I calculated distance to the site's neighbours, change in volume per atom and maximum gap near the Fermi level for 9 nitrogen-doped crystals with r2SCAN, using VASP. The results are collected in the table below.

```
crystal    crystal structure                     defect  mean distance to neighbours (Å)  change in volume (%)  max. gap near the Fermi level (eV)
NaTlO2                  R-3m  N-doped, cell of 28 atoms                            2.431                   0.7                               0.549
MnO                     R-3m  N-doped, cell of 28 atoms                            2.127                  -1.2                               1.665
ZrO2                P4_2/nmc  N-doped, cell of 24 atoms                            2.096                   0.8                               2.488
HfTiO4               P-42_1m  N-doped, cell of 24 atoms                            2.089                   1.1                               1.402
Al4As3P                 Amm2  N-doped, cell of 32 atoms                            2.020                  -3.9                               1.309
Si3SnC4                P-43m  N-doped, cell of 32 atoms                            1.995                  -0.5                               1.703
Zr2HfTiO8              I-42m  N-doped, cell of 24 atoms                            1.927                   0.8                               1.998
Be2C            antifluorite  N-doped, cell of 24 atoms                            1.922                  -0.1                               0.790
ScInCu2O4              P-3m1  N-doped, cell of 32 atoms                            1.766                   0.3                               0.847
```

The largest value of maximum gap near the Fermi level in this set, 2.488 eV, is that of N-doped ZrO2. The smallest, 0.549 eV, is that of N-doped NaTlO2. I see no clear relation between the change in volume per atom and the maximum gap near the Fermi level in this table.